For 12 crystals of three elements, the table gives the volume per atom and density as calculated with MACE-MPA-0 in MACE 0.3.16. The mean atomic mass is not a result of the calculations but follows directly from the formula.

```
crystal            volume per atom (Å³)  mean atomic mass (u)  density (g/cm³)
MnFePt2 (I-4m2)                  14.402                 125.2            14.44
Ta3CN2 (Imm2)                    11.553                  97.1            13.96
FeNiPt (P3m1)                    13.239                 103.2            12.95
LaIn2Ni (Cmmm)                   24.243                 106.8             7.32
Cd2TeO (P3m1)                    25.321                  92.1             6.04
ZnSn2O5 (Cmcm)                   13.537                  47.8             5.87
TiNbSi2 (Immm)                   15.191                  49.2             5.38
Co2NiSi6 (I4/mmm)                13.082                  38.3             4.87
Si8GePb (R3m)                    22.486                  50.5             3.73
Na2NiO2 (Cmc2_1)                 12.753                  27.3             3.56
Si18GeSn (Cm)                    21.264                  34.8             2.72
Al5BP6 (P3m1)                    19.372                  27.6             2.37
```

The largest volume per atom in the table belongs to Cd2TeO, the smallest volume per atom to Ta3CN2. In this table, the density and the volume per atom are not related in any clear way. The density of a crystal follows from two quantities, the mean atomic mass and the volume per atom, as their quotient. Expressed in u and Å³, this quotient is multiplied by 1.6605 to obtain g/cm³.